Results for crystals that contain silicon: band gaps

Computed values of the band gaps are given for 9 crystals that contain silicon. We used HSE06 within the unnamed code. The geometries come from an earlier relaxation with PBE. Unlike the other columns, the mean atomic mass comes from the formula.

```
crystal     structure  mean atomic mass (u)  band gap (eV)
Si3Ge4Sn        P-43m                 61.69          0.737
ZrHfSi2O8        C222                 37.82          5.247
Si3GeSn2           Cm                 65.72          0.595
SnGeSiC          P3m1                 57.86          0.000
SiGe3             R3m                 61.49          0.902
Si2Ge3SnN8         Pm                 36.06          3.404
SiGe             Pmma                 50.36          0.896
MgZnSi2N4        P2_1                 25.24          4.926
Mg2SiSnN4          Pm                 31.43          1.386
```

In most cases, the crystals with a higher mean atomic mass have a smaller band gap. Si3Ge4Sn and SnGeSiC form an exception. Si3Ge4Sn leads in mean atomic mass, with 61.69 u against 57.86 u. Its band gap is larger nonetheless, with 0.737 eV against 0.000 eV.